Calculations with VASP at the PBEsol level have now been completed for 11 crystals with the zinc-blende structure, and the table gives their bulk modulus and volume per atom.

| crystal | bulk modulus (GPa) | volume per atom (Å³) |
|---|---|---|
| MgTe | 36 | 33.395 |
| CdTe | 41 | 34.222 |
| GePb | 42 | 31.970 |
| CdSe | 52 | 28.234 |
| AlSb | 54 | 29.343 |
| AgSe | 63 | 24.916 |
| CuTe | 66 | 24.291 |
| ZrAs | 81 | 26.902 |
| GaP | 85 | 20.091 |
| HfC | 167 | 15.574 |
| MoC | 255 | 12.544 |

Among these crystals, MoC has the highest bulk modulus (255 GPa) and MgTe the lowest (36 GPa). Looking across the table, volume per atom tends to fall as bulk modulus rises, although the trend is not strict. Against this trend, CdTe has a higher bulk modulus than MgTe (41 GPa and 36 GPa), but its volume per atom of 34.222 Å³ is larger than the 33.395 Å³ of MgTe.